**Films with (110) faces, calculated mean nearest-neighbour distance, density of states near the Fermi level, work function and surface energy**

For 7 films with (110) faces, the mean nearest-neighbour distance, density of states near the Fermi level, work function and surface energy were calculated with optB88-vdW using SIESTA 5.4.2. The results are given below.

```
crystal,crystal structure,film,mean nearest-neighbour distance (Å),DOS within 0.2 eV of the Fermi level (states/eV per atom),work function (eV),surface energy (J/m²)
YSb(110),rock salt,8.7 Å,3.03,0.2,3.9,1.209
CdAg2(110),Immm,9.8 Å,2.95,0.3,4.5,0.922
NiPtRu2(110),Pmmm,6.5 Å,2.55,1.6,5.2,2.252
ZnCu(110),CsCl type,10.3 Å,2.54,0.3,4.5,1.647
TiMoSi2(110),P2_1/m,9.2 Å,2.48,0.6,3.7,2.091
CoNiCu(110),Imm2,10.1 Å,2.45,1.2,5.1,2.149
RhO2(110),rutile,6.3 Å,1.96,0.8,6.8,1.531
```

Where the density of states near the Fermi level is higher, the surface energy is usually higher as well. The tendency does not hold for CdAg2(110) and YSb(110). The density of states near the Fermi level of CdAg2(110) is higher, 0.3 states/eV per atom against 0.2 states/eV per atom, but its surface energy, 0.922 J/m², is lower than that of YSb(110), 1.209 J/m². Of the crystals listed, NiPtRu2(110) has the highest density of states near the Fermi level (1.6 states/eV per atom) and YSb(110) the lowest density of states near the Fermi level (0.2 states/eV per atom).